**Sheets that contain zirconium and their computed work function and mean nearest-neighbour distance**

Here we have 8 sheets that contain zirconium. Their work function and mean nearest-neighbour distance were computed with PBE+D3(BJ), using the unnamed plane-wave code.

| crystal | form | work function (eV) | mean nearest-neighbour distance (Å) |
|---|---|---|---|
| ZrHfTe2Se2 | single layer | 4.85 | 2.74 |
| ZrTiTe4 | 2 layers | 4.88 | 2.80 |
| ZrTe2 | 2 layers | 4.88 | 2.89 |
| ZrTi2SnTe8 | 2 layers | 4.96 | 2.79 |
| ZrSe3 | 2 layers | 5.14 | 2.56 |
| ZrTiSe4 | 2 layers | 5.34 | 2.59 |
| ZrSnSe4 | 3 layers | 5.85 | 2.69 |
| Zr3SnS8 | 2 layers | 6.51 | 2.57 |

There is a clear tendency in the table for a larger work function to come with a smaller mean nearest-neighbour distance. The tendency does not hold for ZrSnSe4 and ZrSe3. The work function is 5.85 eV for ZrSnSe4 and 5.14 eV for ZrSe3, while the mean nearest-neighbour distance is 2.69 Å and 2.56 Å respectively, so the mean nearest-neighbour distance of ZrSnSe4 is larger.